# A table of crystals of space group P-4m2 with their longitudinal speed of sound, transverse speed of sound and density

The table covers 14 crystals of space group P-4m2. Its columns give the longitudinal speed of sound, transverse speed of sound and density, computed with PET-OMat-S in UPET 0.3.1.

```
crystal     longitudinal speed of sound (km/s)  transverse speed of sound (km/s)  density (g/cm³)
FeNi3Pt4                                  4.50                              2.28             15.8
MnFeNi3Ir3                                4.67                              2.78             14.3
GaAlP2                                    6.72                              3.92              3.2
MnFeNi3Cu3                                5.27                              2.72              8.5
Y2O3                                      6.26                              3.48              4.7
GaAlAs2                                   5.18                              3.03              4.3
Gd2O3                                     4.70                              2.43              7.2
GaAlSb2                                   4.32                              2.51              4.7
In2SbP                                    3.91                              2.17              5.1
CrFeN2                                    6.73                              2.79              5.7
FeCoN2                                    7.20                              2.79              6.2
Si2GeSn                                   5.29                              3.13              4.1
SiGe3                                     5.36                              3.29              4.5
MnCo4Ni3                                  5.73                              3.18              8.8
```

Crystals with a higher transverse speed of sound tend to have a higher longitudinal speed of sound as well. The rule is not strict. Compare SiGe3 and FeCoN2. SiGe3 has the higher transverse speed of sound, 3.29 km/s against 2.79 km/s. But its longitudinal speed of sound, 5.36 km/s, is lower than the 7.20 km/s of FeCoN2. Compare MnFeNi3Ir3 and FeCoN2. The transverse speed of sound is nearly equal, 2.78 km/s against 2.79 km/s, but the longitudinal speed of sound is not: 4.67 km/s for MnFeNi3Ir3, 7.20 km/s for FeCoN2.